**Elastic constant C13, density of states near the Fermi level and Fermi velocity of crystals of two elements**

For 6 crystals of two elements, elastic constant C13, density of states near the Fermi level and Fermi velocity were calculated with vdW-DF-cx, using SIESTA. The results are tabulated below.

| crystal | structure | C13 (GPa) | DOS within 0.2 eV of the Fermi level (states/eV per atom) | mean Fermi velocity (×10⁵ m/s) |
|---|---|---|---|---|
| PtTe2 | CdI2 type | 47 | 0.4 | 5.91 |
| YI | P-3m1 | 10 | 1.4 | 2.09 |
| HfTe2 | CdI2 type | 18 | 0.3 | 4.52 |
| NbS2 | CdI2 type | 15 | 0.6 | 4.73 |
| GeSe2 | CdI2 type | 32 | 0.3 | 3.60 |
| SnTe2 | R-3m | 35 | 0.7 | 5.36 |

As a rule, the elastic constant C13 is higher in crystals whose Fermi velocity is higher. NbS2 and GeSe2 go against this tendency. NbS2 has the higher Fermi velocity (4.73 ×10⁵ m/s against 3.60 ×10⁵ m/s), yet its elastic constant C13 is lower: 15 GPa against 32 GPa. The 3 crystals that contain tellurium have a mean elastic constant C13 of 33 GPa. The others average 19 GPa. Of all entries, PtTe2 shows the highest elastic constant C13 (47 GPa) and YI the lowest (10 GPa).